Calculations with MACE-MPA-0 in MACE give the change in volume per atom and distance to the site's neighbours of 15 point defects in crystals that contain carbon, collected in the table.

```
crystal     crystal structure                      defect  change in volume (%)  mean distance to neighbours (Å)
Mo3Si5C8                 P3m1                     4.17% N                  -0.8                             1.94
Si7SnC8                   R3m                     12.5% B                   2.3                             1.99
VC                  rock salt                    12.5% Ti                   1.3                             2.11
Ti3AlC                  Pm-3m  Nb-doped, cell of 40 atoms                   0.3                             2.13
Ti5C2N3                I4/mmm                       10% W                   0.3                             2.15
TiMoC                    P3m1   B-doped, cell of 27 atoms                   0.7                             2.16
TaSi4C5                  P3m1  Lu-doped, cell of 40 atoms                   1.7                             2.24
Hf2Ta3C5               I4/mmm                       20% O                   0.0                             2.27
Ti2CN                    R-3m                      25% Zr                   7.5                             2.27
Zr3C2                    R-3c                       25% N                  -1.2                             2.31
Si5Ge3SnC3               P3m1  As-doped, cell of 36 atoms                   0.0                             2.40
Si8Ge7C                  Amm2                    14.3% As                  -0.6                             2.44
Mg2C             antifluorite  Pb-doped, cell of 48 atoms                   1.3                             2.50
GePb2C                  P-4m2                       25% P                  -1.4                             2.68
Ti2AlC               P6_3/mmc                      25% Sn                   2.4                             3.03
```

Knowing the distance to the site's neighbours of a crystal in this table says little about its change in volume per atom. Lu-doped TaSi4C5 and Ti2CN with 25% Zr have nearly the same distance to the site's neighbours (2.24 Å and 2.27 Å) but clearly different changes in volume per atom (1.7 % and 7.5 %).